I used SevenNet with SevenNet-0 to calculate the outward shift of the neighbours, defect formation energy and maximum shift of a host atom of 7 point defects in crystals that contain niobium. The table collects the results.

```json
[
  {"crystal": "Ta3Nb", "crystal structure": "Fm-3m", "defect": "Ta-on-Nb antisite, cell of 32 atoms", "mean outward shift of neighbours (Å)": 0.001, "defect formation energy (eV)": 0.0, "max. shift of a host atom (Å)": 0.01},
  {"crystal": "TaNbO5", "crystal structure": "Pmm2", "defect": "Ta-on-Nb antisite, cell of 28 atoms", "mean outward shift of neighbours (Å)": -0.011, "defect formation energy (eV)": -1.1, "max. shift of a host atom (Å)": 0.03},
  {"crystal": "Nb3Os", "crystal structure": "Pm-3n", "defect": "Os-on-Nb antisite, cell of 32 atoms", "mean outward shift of neighbours (Å)": -0.022, "defect formation energy (eV)": 1.2, "max. shift of a host atom (Å)": 0.03},
  {"crystal": "NbAlFe2", "crystal structure": "Heusler", "defect": "Nb-on-Al antisite, cell of 32 atoms", "mean outward shift of neighbours (Å)": 0.021, "defect formation energy (eV)": 1.7, "max. shift of a host atom (Å)": 0.09},
  {"crystal": "Nb3MoN4", "crystal structure": "Pmm2", "defect": "Mo vacancy, cell of 31 atoms", "mean outward shift of neighbours (Å)": 0.074, "defect formation energy (eV)": 0.4, "max. shift of a host atom (Å)": 0.15},
  {"crystal": "K2TaNbO6", "crystal structure": "P4/mmm", "defect": "O vacancy (next to 2 Ta), cell of 29 atoms", "mean outward shift of neighbours (Å)": 0.180, "defect formation energy (eV)": 5.1, "max. shift of a host atom (Å)": 0.18},
  {"crystal": "LaYNb2O8", "crystal structure": "C2", "defect": "O vacancy (site 3 of 4), cell of 23 atoms", "mean outward shift of neighbours (Å)": 0.184, "defect formation energy (eV)": 6.0, "max. shift of a host atom (Å)": 0.28}
]
```

Crystals with a larger outward shift of the neighbours mostly have a larger maximum shift of a host atom as well. The tendency does not hold for the Ta-on-Nb antisite in Ta3Nb and the Os-on-Nb antisite in Nb3Os. The outward shift of the neighbours of the Ta-on-Nb antisite in Ta3Nb is larger (0.001 Å against -0.022 Å), but its maximum shift of a host atom (0.01 Å) is smaller than that of the Os-on-Nb antisite in Nb3Os (0.03 Å). Averaged over the 3 crystals that contain oxygen, the outward shift of the neighbours is 0.118 Å. For the rest it is 0.018 Å. No crystal here has an outward shift of the neighbours above that of the O vacancy in LaYNb2O8 (0.184 Å) or below that of the Os-on-Nb antisite in Nb3Os (-0.022 Å). All defects are treated as neutral. Their energies refer to exchange of atoms with the pure elements.